Listed below are the minimum direct gap and density of 15 crystals that contain phosphorus, as calculated using revPBE and the SIESTA code. The mean atomic mass is not a calculated quantity but follows directly from the chemical formula. The densities given here may be slightly low, since revPBE usually gives volumes somewhat larger than measured.

| crystal | minimum direct gap (eV) | mean atomic mass (u) | density (g/cm³) |
|---|---|---|---|
| Al2AsP (P3m1) | 1.9 | 40 | 2.934 |
| Ga2InP3 (R3) | 0.8 | 58 | 4.084 |
| GaBP2 (P-4m2) | 0.9 | 36 | 3.615 |
| Al3As2P (P3m1) | 2.0 | 44 | 3.136 |
| Al5As2P3 (I-4m2) | 1.7 | 38 | 2.795 |
| GaAlP2 (P-4m2) | 1.8 | 40 | 3.076 |
| InCuPI (I2_12_12_1) | 0.4 | 84 | 4.691 |
| BP (zinc blende) | 3.4 | 21 | 2.875 |
| K4ZnP2 (R-3m) | 1.1 | 41 | 1.893 |
| InBP2 (P-4m2) | 0.5 | 47 | 4.186 |
| Ga2AsP (P3m1) | 0.6 | 61 | 4.400 |
| BPC2 (Pmm2) | 1.0 | 16 | 3.189 |
| AlGa5P6 (Cm) | 1.4 | 47 | 3.601 |
| Al3As2P (Imm2) | 1.7 | 44 | 3.124 |
| AlBP2 (P-4m2) | 0.9 | 25 | 2.536 |

In general, a larger minimum direct gap is accompanied by a lower density. One departure from the trend involves Al3As2P (P3m1) and K4ZnP2: Al3As2P (P3m1) has the larger minimum direct gap of the two (2.0 eV versus 1.1 eV) but the higher density (3.136 g/cm³ versus 1.893 g/cm³).

A further exception is found for Al3As2P (Imm2) and AlBP2. Although Al3As2P (Imm2) has the larger minimum direct gap (1.7 eV against 0.9 eV), its density is higher than that of AlBP2 (3.124 g/cm³ against 2.536 g/cm³). Among the crystals considered, BP has the largest minimum direct gap (3.4 eV) and InCuPI the smallest (0.4 eV).